### Point defects in crystals that contain sodium: defect formation energy and maximum atomic spin moment

Given: the defect formation energy and maximum atomic spin moment of 9 point defects in crystals that contain sodium, as calculated with PBEsol in Quantum ESPRESSO 7.5.

| crystal | crystal structure | defect | defect formation energy (eV) | max. spin moment of an atom (μB) |
|---|---|---|---|---|
| NaMnSb | P4/nmm | Sb-on-Na antisite, cell of 24 atoms | 1.35 | 3.55 |
| NaMnO2 | P-1 | Mn vacancy, cell of 23 atoms | 3.01 | 2.93 |
| Na3Cr3GeO8 | P2/m | Cr vacancy (site 2 of 2), cell of 29 atoms | 3.84 | 2.16 |
| NaLiTa2O6 | R3 | Ta vacancy (site 1 of 2), cell of 39 atoms | 17.60 | 0.26 |
| Na6ICl5 | Cmmm | Na vacancy (site 1 of 4), cell of 23 atoms | 3.98 | 0.21 |
| NaLiY2O4 | P2_1 | Na-on-Y antisite (site 2 of 2), cell of 32 atoms | 9.03 | 0.19 |
| Na4LiF5 | R-3m | Na vacancy (site 1 of 2), cell of 29 atoms | 6.16 | 0.14 |
| NaSbO3 | R-3 | Na vacancy, cell of 39 atoms | 5.30 | 0.09 |
| Na3SbO3 | I-43m | Li interstitial, cell of 29 atoms | 0.83 | 0.02 |

At 17.60 eV, the defect formation energy of the Ta vacancy in NaLiTa2O6 is the highest. At 0.83 eV, that of the Li interstitial in Na3SbO3 is the lowest. In this table, defect formation energy and maximum atomic spin moment show no clear relation. Split the table: 3 crystals contain lithium, with a mean defect formation energy of 10.93 eV. The others average 3.05 eV. Neutral defects only, with energies for exchange of atoms with the pure elements.